**Density and volume per atom of crystals of space group R3c**

For 11 crystals of space group R3c I computed the density and volume per atom with MACE-MPA-0+D3(BJ). The calculations were carried out in MACE, and the table summarizes the results. I obtained the mean atomic mass from the chemical formula alone, not from the calculations.

| crystal | density (g/cm³) | volume per atom (Å³) | mean atomic mass (u) |
|---|---|---|---|
| LiTaO3 | 7.41 | 10.6 | 47 |
| AlBiO3 | 8.37 | 11.3 | 57 |
| NaSbO3 | 5.52 | 11.6 | 39 |
| NaTaO3 | 6.98 | 12.0 | 50 |
| MgPbO3 | 7.61 | 12.2 | 56 |
| TaAgO3 | 9.12 | 12.3 | 67 |
| BiFeO3 | 8.14 | 12.8 | 63 |
| Ag3AsO3 | 7.62 | 13.9 | 64 |
| NbAgS3 | 5.00 | 19.7 | 59 |
| NaTaS3 | 4.76 | 20.9 | 60 |
| NaTaSe3 | 6.20 | 23.6 | 88 |

The volume per atom and the mean atomic mass broadly go together in this table. A larger volume per atom usually comes with a higher mean atomic mass. This does not hold for NbAgS3 and TaAgO3. Although NbAgS3 has the larger volume per atom (19.7 Å³ against 12.3 Å³), its mean atomic mass (59 u) is lower than that of TaAgO3 (67 u). In the series NaTaO3 12.0 Å³, NaTaS3 20.9 Å³, NaTaSe3 23.6 Å³, where only one element changes down a group, the volume per atom rises at every step. The mean volume per atom is 12.1 Å³ among the 8 crystals that contain oxygen and 21.4 Å³ among those that do not. Of the crystals in the table, NaTaSe3 has the largest volume per atom, 23.6 Å³, and LiTaO3 has the smallest, 10.6 Å³.